## Data brief: mean nearest-neighbour distance, surface energy and minimum direct gap of films that contain gallium

Below are mean nearest-neighbour distance, surface energy and minimum direct gap of 14 films that contain gallium. None of the values is measured. They were computed in the unnamed plane-wave code with PBE.

| crystal | crystal structure | film | mean nearest-neighbour distance (Å) | surface energy (J/m²) | minimum direct gap (eV) |
|---|---|---|---|---|---|
| LaGaO3(11-20) | R-3c | 11.2 Å | 2.0473 | 0.893 | 2.659 |
| GaAlP2(11-20) | P3m1 | 7.8 Å | 2.3403 | 0.728 | 1.950 |
| GaP(110) | zinc blende | 11.7 Å | 2.3626 | 0.751 | 1.752 |
| AlGaBAs3(11-20) | P3m1 | 3.8 Å | 2.2115 | 0.369 | 1.615 |
| AlGa5N6(10-10) | P31m | 4.8 Å | 1.8768 | 1.742 | 1.298 |
| GaCuO2(10-10) | P6_3/mmc | 5.2 Å | 1.8781 | 0.589 | 1.232 |
| GaAlAs2(100) | Pmn2_1 | 8.1 Å | 2.4608 | 0.629 | 1.183 |
| YGaIn2N4(010) | Cm | 7.1 Å | 2.0305 | 1.062 | 0.912 |
| GaAs(10-10) | wurtzite | 10.5 Å | 2.4506 | 0.477 | 0.879 |
| AlGaCu2O4(11-20) | P-3m1 | 4.4 Å | 1.8321 | 1.116 | 0.839 |
| Ga4SbAs2P(010) | Cm | 10.3 Å | 2.4477 | 0.502 | 0.788 |
| Al3Ga3Sb2As4(010) | Cm | 12.5 Å | 2.5125 | 0.636 | 0.753 |
| GaInSe3(11-20) | R3c | 6.8 Å | 2.4771 | 0.133 | 0.747 |
| Ga2SbAs(11-20) | P3m1 | 10.6 Å | 2.5207 | 0.362 | 0.722 |

The surface energy and the mean nearest-neighbour distance tend to move in opposite directions. Crystals with a higher surface energy mostly have a smaller mean nearest-neighbour distance. Not every pair fits. For Al3Ga3Sb2As4(010), the surface energy is 0.636 J/m², higher than the 0.369 J/m² of AlGaBAs3(11-20). Its mean nearest-neighbour distance of 2.5125 Å is larger than the 2.2115 Å of AlGaBAs3(11-20). One more case is GaP(110) against GaCuO2(10-10). For surface energy, GaP(110) has 0.751 J/m² and GaCuO2(10-10) has 0.589 J/m². For mean nearest-neighbour distance, GaP(110) has 2.3626 Å and GaCuO2(10-10) has 1.8781 Å. GaP(110) thus combines the higher surface energy with the larger mean nearest-neighbour distance. The mean nearest-neighbour distance spans from 1.8321 Å for AlGaCu2O4(11-20) to 2.5207 Å for Ga2SbAs(11-20).